Crystals of space group P3m1 and their densities of states near the Fermi level

We calculated the densities of states near the Fermi level of 13 crystals of space group P3m1 with LDA, using VASP 6.6.1, and collected the results in the table. The structures themselves were relaxed with r2SCAN, not with the method used for the values. Unlike the other columns, the mean atomic mass comes from the chemical formula, not from the calculations.

```json
[
  {"crystal": "LaZnAuAs2", "DOS within 0.2 eV of the Fermi level (states/eV per atom)": 0.07, "mean atomic mass (u)": 110.22},
  {"crystal": "AlInSbP", "DOS within 0.2 eV of the Fermi level (states/eV per atom)": 0.08, "mean atomic mass (u)": 73.63},
  {"crystal": "Si5Ge2Sn", "DOS within 0.2 eV of the Fermi level (states/eV per atom)": 0.12, "mean atomic mass (u)": 50.55},
  {"crystal": "Si3Ge2C", "DOS within 0.2 eV of the Fermi level (states/eV per atom)": 0.14, "mean atomic mass (u)": 40.25},
  {"crystal": "Si3C", "DOS within 0.2 eV of the Fermi level (states/eV per atom)": 0.17, "mean atomic mass (u)": 24.07},
  {"crystal": "InAgSe2", "DOS within 0.2 eV of the Fermi level (states/eV per atom)": 0.20, "mean atomic mass (u)": 95.16},
  {"crystal": "Al3NiPt", "DOS within 0.2 eV of the Fermi level (states/eV per atom)": 0.21, "mean atomic mass (u)": 66.94},
  {"crystal": "Nb2W2CN3", "DOS within 0.2 eV of the Fermi level (states/eV per atom)": 0.26, "mean atomic mass (u)": 75.94},
  {"crystal": "ZrHfNbN3", "DOS within 0.2 eV of the Fermi level (states/eV per atom)": 0.35, "mean atomic mass (u)": 67.44},
  {"crystal": "ZrW2MoN4", "DOS within 0.2 eV of the Fermi level (states/eV per atom)": 0.37, "mean atomic mass (u)": 76.36},
  {"crystal": "HfWC", "DOS within 0.2 eV of the Fermi level (states/eV per atom)": 0.42, "mean atomic mass (u)": 124.78},
  {"crystal": "Nb2V2CN3", "DOS within 0.2 eV of the Fermi level (states/eV per atom)": 0.55, "mean atomic mass (u)": 42.72},
  {"crystal": "Ru2Mo2CN3", "DOS within 0.2 eV of the Fermi level (states/eV per atom)": 0.83, "mean atomic mass (u)": 56.01}
]
```

Knowing the density of states near the Fermi level of a crystal here tells you little about its mean atomic mass. The 5 crystals that contain nitrogen have a mean density of states near the Fermi level of 0.47 states/eV per atom, the others one of 0.18 states/eV per atom. The density of states near the Fermi level ranges from 0.07 states/eV per atom for LaZnAuAs2 up to 0.83 states/eV per atom for Ru2Mo2CN3.